### Table of ionisation energy, electron affinity and minimum direct gap for films with (100) faces

The table lists the ionisation energy, electron affinity and minimum direct gap of 9 films with (100) faces, calculated with revTPSS in VASP. These calculations start from structures relaxed with PBEsol.

| crystal | crystal structure | film | ionisation energy (eV) | electron affinity (eV) | minimum direct gap (eV) |
|---|---|---|---|---|---|
| GeSnO4(100) | – | 10 Å, O at the surface | 7.800 | 7.002 | 0.80 |
| Hf3Sn2O10(100) | – | 9 Å, Sn at the surface | 5.479 | 4.854 | 0.91 |
| YSc2InN4(100) | I-4m2 | 11.6 Å | 3.644 | 2.539 | 1.10 |
| AlGa2SbAs2(100) | Imm2 | 4.1 Å | 5.014 | 3.883 | 1.13 |
| LaCuSeO(100) | P4/nmm | 8.0 Å | 3.588 | 2.107 | 1.57 |
| Mg2SiSnO6(100) | – | 10 Å, Sn at the surface | 6.354 | 3.844 | 2.51 |
| HfO2(100) | Pca2_1 | 10.4 Å | 7.157 | 2.780 | 4.38 |
| SiO2(100) | P2_1 | 4.4 Å | 8.395 | 2.562 | 5.83 |
| CsHF2(100) | – | 9 Å, F at the surface | 7.479 | 0.810 | 6.67 |

Of all entries, GeSnO4(100) has the largest electron affinity (7.002 eV) and CsHF2(100) the smallest electron affinity (0.810 eV). The minimum direct gap and the electron affinity tend to move in opposite directions: a larger minimum direct gap usually comes with a smaller electron affinity.

Mg2SiSnO6(100) and YSc2InN4(100) run counter to this tendency. The minimum direct gap of Mg2SiSnO6(100) (2.51 eV) exceeds that of YSc2InN4(100) (1.10 eV), whereas the electron affinity of Mg2SiSnO6(100) (3.844 eV) is larger than that of YSc2InN4(100) (2.539 eV). The mean electron affinity is 5.233 eV among the 3 crystals that contain tin and 2.447 eV among the rest.